This table gives calculated values of the effective electron mass, bulk modulus, minimum optical phonon frequency and Poisson's ratio for 13 crystals of three elements, obtained with PBE+D3(BJ) in VASP.

| crystal | structure | electron mass (mₑ) | bulk modulus (GPa) | min. optical phonon at Γ (cm⁻¹) | Poisson's ratio |
|---|---|---|---|---|---|
| ZrPCl | P3m1 | 1.1 | 32.3 | 132.81 | 0.2278 |
| TiPI | P3m1 | 0.8 | 36.7 | 114.97 | 0.1930 |
| ZrPI | P3m1 | 0.7 | 32.5 | 94.21 | 0.2027 |
| ZnSn3O4 | Amm2 | 0.4 | 34.8 | 64.64 | 0.2524 |
| InSbSe3 | R3m | 0.2 | 37.9 | 47.25 | 0.3027 |
| SiGeS4 | P-4m2 | 0.4 | 33.5 | 42.59 | 0.2546 |
| LiBiI4 | C2/m | 0.4 | 14.9 | 39.34 | 0.2602 |
| In4Se3S | Pm | 0.1 | 27.5 | 38.94 | 0.2689 |
| ZnHgS2 | P3m1 | 0.1 | 63.4 | 35.96 | 0.3519 |
| AgSbBr4 | P2/m | 0.6 | 16.0 | 32.69 | 0.3152 |
| SnPbBr6 | R3 | 1.2 | 11.7 | 28.40 | 0.3011 |
| Ca2I3Br | P3m1 | 0.8 | 14.4 | 20.09 | 0.2709 |
| MgHgI4 | P-4m2 | 0.3 | 13.1 | 15.63 | 0.3190 |

With some exceptions, the crystals with higher minimum optical phonon frequencies are those with lower Poisson's ratios. The tendency does not hold for InSbSe3 and In4Se3S. The minimum optical phonon frequency of InSbSe3, 47.25 cm⁻¹, is higher than that of In4Se3S, 38.94 cm⁻¹, but its Poisson's ratio, 0.3027, is higher than the 0.2689 of In4Se3S.

Averaged over the 3 crystals that contain phosphorus, the Poisson's ratio is 0.2078, compared with 0.2897 for the rest. The Poisson's ratio ranges from 0.1930 for TiPI to 0.3519 for ZnHgS2.